Using SIESTA at the revPBE level, I obtained the minimum direct gap, electron affinity and ionisation energy for 11 films with (010) faces, as tabulated below. Before these calculations, I relaxed the crystal structures with a different method, PBEsol.

```
crystal	crystal structure	film	minimum direct gap (eV)	electron affinity (eV)	ionisation energy (eV)
Ag2Te(010)	P2_1/c	4.4 Å	0.45	3.534	3.987
Pb5Te3Se2(010)	C2/m	9.5 Å	0.87	3.490	4.357
Y3AlO6(010)	Cm	5.2 Å	3.08	1.326	4.369
HfTiO4(010)	P2_12_12	10.2 Å	2.93	3.544	6.461
CsPbI3(010)	Pnma	7.1 Å	2.58	3.089	5.665
Na2LiN3O6(010)	Imm2	15.4 Å	2.31	2.610	4.793
Ca2CuO3(010)	Immm	7.6 Å	0.58	2.990	3.566
Ga3SbAs2(010)	Imm2	12.3 Å	0.90	3.678	4.353
Li2TiO3(010)	C2/c	4.3 Å	2.28	3.501	5.780
Si3Ge(010)	Cc	10.0 Å, H-capped	0.23	3.842	4.072
AlGaInAs3(010)	Cm	6.2 Å	0.88	4.540	4.928
```

I observe a tendency for the minimum direct gap to increase along with the ionisation energy, with some exceptions. An exception: Li2TiO3(010) has a higher ionisation energy than Y3AlO6(010) (5.780 eV against 4.369 eV), yet its minimum direct gap of 2.28 eV is smaller than the 3.08 eV of Y3AlO6(010). Averaged over the 5 crystals that contain oxygen, the minimum direct gap is 2.24 eV. The remaining crystals average 0.98 eV.